Calculated volume per atom and lattice parameter c of crystals of space group Cc

We start from a table of 9 crystals of space group Cc. For each one it gives the volume per atom and lattice parameter c, as calculated with LDA in the unnamed plane-wave code.

```
crystal  volume per atom (Å³)  c (Å)
BaSeS                    29.1  9.028
Ga2BSb3                  23.7  6.979
AlGa2P3                  19.8  6.622
SrSeS                    25.4  8.422
PdAsP                    17.4  5.983
Ga2BP3                   16.4  6.154
CaSeS                    22.2  7.948
Cu2SnS3                  18.9  6.547
Ga2InP3                  21.2  6.761
```

Looking down the volume per atom column, the largest value belongs to BaSeS (29.1 Å³) and the smallest to Ga2BP3 (16.4 Å³). On the whole, a larger volume per atom goes with a larger lattice parameter c in this table. Check Ga2BSb3 and CaSeS for yourself. Ga2BSb3 has the larger volume per atom (23.7 Å³, against 22.2 Å³ for CaSeS), yet its lattice parameter c (6.979 Å) is smaller than that of CaSeS (7.948 Å). In the series CaSeS 22.2 Å³, SrSeS 25.4 Å³, BaSeS 29.1 Å³, only one element changes, and the volume per atom increases every time it is replaced by the next heavier one. Splitting the table helps: the 3 crystals that contain selenium average 25.6 Å³ in volume per atom, while the others average 19.6 Å³.